Calculated defect formation energy, density of states near the Fermi level and maximum shift of a host atom of point defects in crystals that contain tantalum

For 12 point defects in crystals that contain tantalum, the defect formation energy, density of states near the Fermi level and maximum shift of a host atom were calculated with r2SCAN+rVV10 using the unnamed code, and the results are gathered in the following table.

| crystal | crystal structure | defect | defect formation energy (eV) | DOS within 0.4 eV of the Fermi level (states/eV per atom) | max. shift of a host atom (Å) |
|---|---|---|---|---|---|
| Hf2TaNbC4 | C2/m | Hf vacancy (site 3 of 3), cell of 31 atoms | 6.7 | 0.209 | 0.084 |
| TaWSe2S2 | P3m1 | W-on-Se antisite (next to 3 W), cell of 24 atoms | 5.6 | 0.456 | 0.194 |
| Ta4Co3 | P6/mmm | Ta vacancy (15-fold site), cell of 27 atoms | 3.8 | 0.943 | 0.137 |
| TaSn2 | I4/mcm | Ta-on-Sn antisite, cell of 24 atoms | 1.2 | 0.455 | 0.236 |
| TaS2 | R3m | Ta vacancy (site 1 of 2), cell of 23 atoms | 1.1 | 0.485 | 0.109 |
| TiTaNb2C4 | P2/m | Nb-on-Ti antisite, cell of 32 atoms | 0.9 | 0.324 | 0.028 |
| TaNbAsP | Imm2 | Ta-on-Nb antisite, cell of 36 atoms | 0.3 | 0.191 | 0.004 |
| Ta5NbN6 | Pm | Nb-on-Ta antisite (site 5 of 5), cell of 24 atoms | 0.0 | 0.103 | 0.017 |
| Ta3Nb | Fm-3m | Ta-on-Nb antisite, cell of 32 atoms | 0.0 | 1.247 | 0.019 |
| TaMo3S8 | Pmm2 | O interstitial, cell of 25 atoms | -0.1 | 0.206 | 0.306 |
| TaWMo2S8 | Pmm2 | Ta-on-Mo antisite (site 1 of 2), cell of 24 atoms | -0.5 | 0.285 | 0.040 |
| TaNbCo6 | P-6m2 | O interstitial, cell of 25 atoms | -1.1 | 0.857 | 0.280 |

No clear relation between the density of states near the Fermi level and the defect formation energy emerges from these results. A close match in density of states near the Fermi level does not guarantee a similar defect formation energy: the W-on-Se antisite in TaWSe2S2 and the Ta-on-Sn antisite in TaSn2, with 0.456 states/eV per atom and 0.455 states/eV per atom, have a defect formation energy of 5.6 eV and 1.2 eV respectively.

All defects are treated as neutral, with their energies given for the exchange of atoms with the pure elements.